### Crystals of space group R-3 compared by band gap, effective hole mass and effective electron mass

This section collects band gap, effective hole mass and effective electron mass for 10 crystals of space group R-3. The values are results of r2SCAN calculations carried out with VASP 6.6.1. Only the mean atomic mass is not a calculated quantity here. It is fixed by the formula.

\begin{tabular}{lrrrr}
\hline
crystal & band gap (eV) & hole mass (mₑ) & electron mass (mₑ) & mean atomic mass (u) \\
\hline
MgGeO3 & 4.79 & 1.93 & 0.36 & 29 \\
Li3SbS3 & 2.31 & 0.83 & 0.86 & 34 \\
YScB2S6 & 2.05 & 0.65 & 1.00 & 35 \\
MgSnO3 & 3.50 & 1.81 & 0.32 & 38 \\
WSe3O12 & 1.44 & 2.17 & 0.53 & 38 \\
TiZnCl6 & 2.07 & 1.25 & 1.63 & 41 \\
Sr6Li2SbAsO12 & 3.80 & 2.12 & 0.46 & 42 \\
TaSn2BiO6 & 2.21 & 0.58 & 0.98 & 72 \\
TiZnBr6 & 1.36 & 0.69 & 1.35 & 74 \\
AlInSe3 & 0.66 & 0.55 & 0.07 & 76 \\
\hline
\end{tabular}

The largest effective electron mass in the table belongs to TiZnCl6, at 1.63 mₑ, and the smallest to AlInSe3, at 0.07 mₑ. No clear connection between the band gap and the effective electron mass can be seen in these data. Crystals that contain oxygen, of which there are 5, show a mean effective electron mass of 0.53 mₑ, while the other crystals average 0.98 mₑ. YScB2S6 and TiZnCl6 have nearly the same band gap (2.05 eV and 2.07 eV), but their effective electron mass differs clearly: 1.00 mₑ against 1.63 mₑ.